**Results for crystals of space group Amm2: minimum direct gaps**

This table holds the calculated minimum direct gaps of 7 crystals of space group Amm2. The calculations were done in VASP at the PBE0 level. For the geometry, we used structures that had already been relaxed with PBEsol. The mean atomic mass is taken from the formula of each crystal rather than from the calculations.

```
crystal    minimum direct gap (eV)  mean atomic mass (u)
KLaHf2O6                      6.13                 63.10
KLaTi2O6                      4.23                 36.97
NbPb2SbO6                     3.79                 72.51
ScNbPb2O6                     4.47                 64.83
KLaZr2O6                      5.89                 45.64
BaTiO3                        4.73                 46.64
Ba2TiSnO6                     4.93                 53.72
```

Knowing the minimum direct gap of a crystal here does not tell you much about its mean atomic mass. Among the entries, 3 crystals contain potassium. Their minimum direct gap averages 5.42 eV, and that of the other crystals 4.48 eV. Of all crystals here, NbPb2SbO6 comes out with the smallest minimum direct gap, 3.79 eV. At the other end is KLaHf2O6, with 6.13 eV. Along KLaTi2O6 4.23 eV, KLaZr2O6 5.89 eV, KLaHf2O6 6.13 eV, where one element is replaced by the next one down its group, the minimum direct gap goes up at each step.